The table collects calculated work function and surface energy for 7 films that contain nickel. The method was PBE, and the program VASP 6.6.1.

```
crystal       crystal structure    film  work function (eV)  surface energy (J/m²)
VNi3(100)                I4/mmm   3.5 Å                4.80                   2.55
FeNi4(100)                 C2/m   3.6 Å                4.87                   2.28
NiH(110)              rock salt  21.1 Å                4.46                   1.57
AlNi2Sb(100)             Pmn2_1   3.9 Å                4.44                   1.22
Al5Ni(100)                 C2/m  13.3 Å                4.11                   0.80
CoNiAs2(001)               Pnnm   3.6 Å                4.85                   0.57
NiHI(11-20)            P6_3/mmc   6.6 Å                5.19                   0.21
```

The highest surface energy in the table belongs to VNi3(100), at 2.55 J/m², and the lowest to NiHI(11-20), at 0.21 J/m². Ordering the crystals by work function does not bring any evident order to their surface energy. Although FeNi4(100) and CoNiAs2(001) are almost alike in work function (4.87 eV against 4.85 eV), they are clearly apart in surface energy, with 2.28 J/m² and 0.57 J/m².